Runs in VASP with r2SCAN gave the maximum gap near the Fermi level, maximum shift of a host atom and outward shift of the neighbours of the 12 point defects in crystals that contain yttrium listed in the table.

```
crystal	crystal structure	defect	max. gap near the Fermi level (eV)	max. shift of a host atom (Å)	mean outward shift of neighbours (Å)
YScTa2O8	P2	Ta vacancy (site 1 of 2), cell of 23 atoms	2.44	0.767	0.257
Na3CaYSe4	P-43m	Ca-on-Y antisite, cell of 36 atoms	3.08	0.150	0.150
Y2Sc2AlN5	Cm	N vacancy (next to 1 Al), cell of 29 atoms	0.45	0.108	0.107
YScN2	Pmmn	N vacancy (next to 4 Sc and 2 Y), cell of 31 atoms	0.50	0.118	0.086
YScO3	P2_1/m	Y-on-Sc antisite, cell of 30 atoms	4.53	0.238	0.078
YSc4GaN6	P2/m	N vacancy (site 3 of 4), cell of 23 atoms	0.25	0.084	0.073
YSc5N6	P2/m	N vacancy (site 2 of 4), cell of 23 atoms	0.49	0.086	0.072
YSc4N5	C2/m	Y-on-Sc antisite (site 2 of 2), cell of 30 atoms	0.39	0.065	0.063
Y2ScInN4	I-4m2	N vacancy (next to 2 In, 1 Sc and 3 Y), cell of 31 atoms	0.21	0.137	0.030
YSc2InN4	P2/m	In-on-Y antisite, cell of 32 atoms	1.38	0.047	-0.017
YAuO2	P6_3/mmc	O vacancy, cell of 31 atoms	2.87	0.779	-0.179
YTlS2	R-3m	Y-on-Tl antisite, cell of 28 atoms	1.82	0.212	-0.203
```

Crystals with a larger maximum gap near the Fermi level mostly had a larger maximum shift of a host atom as well. The In-on-Y antisite in YSc2InN4 and the N vacancy in Y2ScInN4 were one exception. Although the In-on-Y antisite in YSc2InN4 had the larger maximum gap near the Fermi level (1.38 eV, against 0.21 eV for the N vacancy in Y2ScInN4), its maximum shift of a host atom of 0.047 Å was smaller than the 0.137 Å of the N vacancy in Y2ScInN4. The maximum shift of a host atom ranged from 0.047 Å for the In-on-Y antisite in YSc2InN4 up to 0.779 Å for the O vacancy in YAuO2. Mean maximum shift of a host atom: 0.595 Å for the 3 crystals that contain oxygen, 0.112 Å for the others.